## The densities of states near the Fermi level of crystals of three elements

For 12 crystals of three elements, the densities of states near the Fermi level were calculated with r2SCAN, using GPAW. The results are collected in the table that follows. All structures entered the calculations already relaxed, the relaxation having been done with PBE. No calculation was needed for the mean atomic mass, which is fixed by the composition of each crystal.

```
crystal	DOS within 0.2 eV of the Fermi level (states/eV per atom)	mean atomic mass (u)
CaAlSi (P-6m2)	0.316	31.72
TaSi4C5 (P3m1)	0.245	35.33
Ti3AlSi (Pm-3m)	0.781	39.73
Al2NiRu (P4/mmm)	0.333	53.43
CoMoP2 (P-3m1)	0.523	54.21
SrAl2Ga2 (Imm2)	0.208	56.21
CoNiGe (P3m1)	0.520	63.42
WMoSi4 (C2/m)	0.073	65.36
Fe2CoPd (P4/mmm)	0.396	69.26
BaIrO3 (cubic perovskite)	0.806	75.51
TaAlRu2 (P4/mmm)	0.221	102.52
Au3AsSe4 (I-42m)	0.455	122.71
```

Knowing the mean atomic mass of one of these crystals says little about its density of states near the Fermi level. Among these crystals, BaIrO3 has the highest density of states near the Fermi level, at 0.806 states/eV per atom, and WMoSi4 the lowest, at 0.073 states/eV per atom.